Values of density of states near the Fermi level and elastic constant C11 for a set of crystals of space group I4/mmm

Below are the density of states near the Fermi level and elastic constant C11 of 8 crystals of space group I4/mmm. None of these numbers comes from experiment. They were all calculated in the unnamed plane-wave code at the r2SCAN level.

| crystal | DOS within 0.2 eV of the Fermi level (states/eV per atom) | C11 (GPa) |
|---|---|---|
| YSc2InAs4 | 0.1 | 172.91 |
| TiH2 | 0.3 | 238.74 |
| Ti2NbCN2 | 0.3 | 560.77 |
| NbAl5Pt2 | 0.4 | 227.22 |
| Zr3RuN4 | 0.4 | 498.38 |
| ThPd2Ge2 | 0.4 | 193.23 |
| WAs2 | 0.7 | 145.04 |
| Cu2PtRh | 1.4 | 279.09 |

For Ti2NbCN2 the elastic constant C11 is 560.77 GPa. No crystal in the table goes above that. For WAs2 it is 145.04 GPa, and none goes below. Look at the elastic constant C11 and density of states near the Fermi level columns side by side. No clear trend appears in this set.